The table lists Poisson's ratio, estimated Vickers hardness and lattice parameter a for 13 crystals of space group P31m, all calculated with GFN1-xTB in tblite.

```
crystal,Poisson's ratio,estimated Vickers hardness (GPa),a (Å)
B6AsP2N3,0.2014,23.75,5.116
B6As2PN3,0.2362,21.12,5.173
SiGe5C6,0.2394,17.15,5.641
Ga5InAs3P3,0.2855,4.95,6.979
Al5GaAs3P3,0.2885,5.05,6.816
AlGa2In3P6,0.3052,4.78,7.020
Al6As3P2N,0.3066,4.74,6.609
Al6SbAs3P2,0.3136,4.50,6.830
AlGa2In3As3P3,0.3244,3.87,7.012
SiGe8Sn3,0.3268,3.89,7.224
In6P5N,0.3340,3.76,7.122
Si6GeSn5,0.3471,3.69,7.302
In6SbAs2P3,0.3644,2.66,7.409
```

Of the crystals in the table, B6AsP2N3 has the highest estimated Vickers hardness, 23.75 GPa, and In6SbAs2P3 the lowest estimated Vickers hardness, 2.66 GPa. A tendency is clear: where the estimated Vickers hardness is higher, the Poisson's ratio is mostly lower. Al5GaAs3P3 runs against this: its estimated Vickers hardness is higher than that of Ga5InAs3P3 (5.05 GPa against 4.95 GPa), yet its Poisson's ratio, 0.2885, is higher than the 0.2855 of Ga5InAs3P3.

Calculations of this kind do not show whether all of these crystals can be made, and some of them exist only on paper.